Calculated elastic constant C33 and transverse speed of sound of crystals of space group P4/mmm

The following values are calculated, not measured: elastic constant C33 and transverse speed of sound for 9 crystals of space group P4/mmm, obtained with PBEsol in the unnamed plane-wave code.

```
crystal,C33 (GPa),transverse speed of sound (km/s)
TiNbPC,482,4.725
Ta2Al5Ag,220,3.093
ZrRuN2,597,3.143
Ta3In,217,2.322
TiTaCN,716,4.442
Zr2TiNbN4,599,4.813
Al2RhRu,364,3.875
AgRh3,297,2.989
GaPd5P,296,2.682
```

The highest elastic constant C33 in the table belongs to TiTaCN (716 GPa), and the lowest to Ta3In (217 GPa). As a rule, though not without exceptions, a higher transverse speed of sound goes together with a higher elastic constant C33 in this table. Compare TiNbPC with ZrRuN2. The transverse speed of sound is 4.725 km/s for TiNbPC and 3.143 km/s for ZrRuN2, so it is higher for TiNbPC, yet the elastic constant C33 of TiNbPC, 482 GPa, is lower than the 597 GPa of ZrRuN2. With transverse speeds of sound of 3.093 km/s and 3.143 km/s, Ta2Al5Ag and ZrRuN2 hardly differ in this respect, whereas their elastic constants C33 of 220 GPa and 597 GPa do.